The 6 point defects in crystals that contain nitrogen in the table are listed with their maximum atomic spin moment and density of states near the Fermi level. These were obtained from calculations with PBE in the unnamed plane-wave code.

| crystal | crystal structure | defect | max. spin moment of an atom (μB) | DOS within 0.4 eV of the Fermi level (states/eV per atom) |
|---|---|---|---|---|
| ZrHfCrN3 | P3m1 | Al-doped, cell of 36 atoms | 1.9 | 0.3 |
| Ti3Cr2N5 | R-3m | 20% C | 2.2 | 0.4 |
| Mn2NF | R-3m | O-doped, cell of 28 atoms | 3.6 | 0.5 |
| Mn2HN | R-3m | H vacancy, cell of 27 atoms | 1.7 | 0.6 |
| Mn3SnN | R-3m | O-doped, cell of 30 atoms | 2.5 | 0.7 |
| Fe3Mo3N | Fd-3m | Fe vacancy (6-fold site), cell of 27 atoms | 1.8 | 1.0 |

In this table, the density of states near the Fermi level and the maximum atomic spin moment show no clear relation. Highest value of density of states near the Fermi level: the Fe vacancy in Fe3Mo3N, 1.0 states/eV per atom. Lowest value: Al-doped ZrHfCrN3, 0.3 states/eV per atom.